### Comparison of crystals that contain indium by calculated minimum direct gaps

The table collects the calculated minimum direct gaps of 17 crystals that contain indium, obtained with SCAN as implemented in VASP. The geometries used here had been obtained beforehand by relaxation with PBE. No calculation is required for the mean atomic mass, which is determined by the formula.

| crystal | mean atomic mass (u) | minimum direct gap (eV) |
|---|---|---|
| Lu2InN3 (Immm) | 84 | 2.0 |
| AlInAs2 (P-4m2) | 73 | 0.7 |
| CsHf2InO6 (P4/mmm) | 70 | 0.8 |
| YGaIn3N5 (R3m) | 57 | 0.4 |
| GaInN2 (R3m) | 53 | 0.3 |
| GaInN2 (Pmc2_1) | 53 | 0.6 |
| ScZnInC2 (P-4m2) | 50 | 0.5 |
| AlGaIn2N4 (Cm) | 48 | 0.9 |
| AlGaIn2O6 (R3) | 42 | 2.6 |
| Ga3InO6 (Cm) | 42 | 2.2 |
| YAl2InN4 (Pmm2) | 39 | 0.8 |
| Sc4AlIn2N7 (Imm2) | 38 | 1.5 |
| AlInO3 (R32) | 38 | 3.2 |
| AlInO3 (I4/mcm) | 38 | 1.1 |
| Sc3InO6 (Cm) | 35 | 4.1 |
| ScAl2InN4 (P-42m) | 34 | 2.9 |
| Sc2AlInO6 (R3) | 33 | 4.0 |

In most cases, the minimum direct gap is smaller where the mean atomic mass is higher. An exception to this tendency is provided by Lu2InN3 and ScZnInC2: Lu2InN3 has the higher mean atomic mass of the two (84 u against 50 u), yet its minimum direct gap (2.0 eV) is larger than that of ScZnInC2 (0.5 eV). The tendency is also broken by AlInAs2 and GaInN2 (R3m). The mean atomic mass of AlInAs2 (73 u) is higher than that of GaInN2 (R3m) (53 u), but the minimum direct gap of AlInAs2 (0.7 eV) is larger than the 0.3 eV reported for GaInN2 (R3m).